The table below lists the minimum direct gap, effective electron mass and effective hole mass of 14 crystals of three elements, all calculated with PBEsol+D3(BJ) in GPAW 26.7.0.

| crystal | minimum direct gap (eV) | electron mass (mₑ) | hole mass (mₑ) |
|---|---|---|---|
| B4PN3 (P-6m2) | 0.41 | 0.092 | 0.1 |
| Al2SbAs (R3m) | 0.57 | 0.113 | 0.2 |
| GaInS2 (P-6m2) | 0.99 | 0.146 | 0.3 |
| MgSiP2 (I-42d) | 1.03 | 0.343 | 0.3 |
| AlGa2As3 (Imm2) | 1.06 | 0.065 | 0.1 |
| LiZnP (half-Heusler) | 1.84 | 0.311 | 0.2 |
| LiICl2 (R-3m) | 1.88 | 1.282 | 1.2 |
| AlGa2P3 (P3m1) | 1.97 | 0.348 | 0.2 |
| Al2SeS (P6_3mc) | 2.19 | 0.459 | 0.4 |
| NaICl2 (R-3m) | 2.19 | 0.865 | 1.2 |
| Na3ClO (Pm-3m) | 2.22 | 0.348 | 1.6 |
| Zn3BeS4 (P3m1) | 2.67 | 0.214 | 0.5 |
| LiGaO2 (R-3m) | 4.09 | 0.396 | 1.5 |
| Cs2BrCl (P4/mmm) | 4.73 | 0.509 | 0.9 |

Where the effective hole mass is larger, the minimum direct gap tends to be larger too. With an effective hole mass of 1.6 mₑ, Na3ClO outranks Cs2BrCl at 0.9 mₑ. Its minimum direct gap, however, comes out smaller: 2.22 eV for Na3ClO against 4.73 eV for Cs2BrCl.

Another exception involves Al2SbAs and AlGa2As3. The effective hole mass of Al2SbAs is larger, at 0.2 mₑ compared with 0.1 mₑ, but its minimum direct gap is smaller: 0.57 eV versus 1.06 eV. The mean minimum direct gap reaches 2.75 eV in the 4 crystals that contain chlorine and 1.68 eV in the remaining crystals.